Using r2SCAN in VASP, we obtained the maximum atomic spin moment and density of states near the Fermi level of 6 point defects in crystals that contain vanadium. The table shows them.

```
crystal   crystal structure                      defect  max. spin moment of an atom (μB)  DOS within 0.4 eV of the Fermi level (states/eV per atom)
TiVSi2                 Cmmm  Mn-doped, cell of 32 atoms                              2.95                                                      0.631
VCrSiC                  R3m                    14.3% Ta                              2.72                                                      0.571
VO2                  rutile                    12.5% Se                              1.34                                                      0.278
NbVO4               P-42_1m                     6.25% H                              2.02                                                      0.214
V3WO8                  Pmm2                     6.25% N                              1.42                                                      0.265
V3Al2WC2               P3m1  Mn-doped, cell of 32 atoms                              2.92                                                      0.532
```

In most cases, a larger maximum atomic spin moment goes with a higher density of states near the Fermi level. NbVO4 with 6.25% H and VO2 with 12.5% Se go against this trend. The maximum atomic spin moment of NbVO4 with 6.25% H is larger (2.02 μB against 1.34 μB). Yet its density of states near the Fermi level is lower: 0.214 states/eV per atom against 0.278 states/eV per atom. On average, the density of states near the Fermi level is 0.252 states/eV per atom for the 3 crystals that contain oxygen. For the rest, it is 0.578 states/eV per atom.